This table holds calculated values for 10 crystals of space group P4/mmm that contain antimony. It gives their density and formation energy. PBEsol in VASP was used. Note on the mean atomic mass: it is taken from the formula. It was not calculated.

| crystal | density (g/cm³) | formation energy (eV/atom) | mean atomic mass (u) |
|---|---|---|---|
| GaPb2SbO6 | 9.3 | −1.457 | 70 |
| AlPb2SbO6 | 9.0 | −1.750 | 66 |
| InPb2SbO6 | 9.0 | −1.335 | 75 |
| SrHfBi2Sb4 | 8.9 | −0.245 | 146 |
| BiSb | 8.8 | 0.064 | 165 |
| SrHfBiSb5 | 8.4 | −0.234 | 135 |
| In2SbAs | 7.0 | 0.011 | 107 |
| K2NbSbO6 | 5.1 | −2.144 | 39 |
| Cs2CuSbBr6 | 4.8 | −1.134 | 93 |
| SrCa2SbN | 4.2 | −1.100 | 61 |

The density and the formation energy show no clear relation in this table. InPb2SbO6 and SrHfBi2Sb4 are close in density (9.0 g/cm³ and 8.9 g/cm³). They are far apart in formation energy (−1.335 eV/atom and −0.245 eV/atom).